Single layers compared by mean nearest-neighbour distance and minimum direct gap

Listed below are 8 single layers with their mean nearest-neighbour distance and minimum direct gap, each worked out in VASP with PBE.

```
crystal,mean nearest-neighbour distance (Å),minimum direct gap (eV)
YCl3,2.6562,5.1
LiAlBr4,2.5381,3.2
Hg2WO4,1.9404,2.6
Hg2MoO4,1.9200,2.3
Ge2IN,2.1905,1.0
ZrSn2Se5S,2.6838,0.7
GaGeBiSe4,2.6347,0.7
ReWSe2S2,2.4417,0.5
```

In this table, the mean nearest-neighbour distance and the minimum direct gap show no clear relation to each other.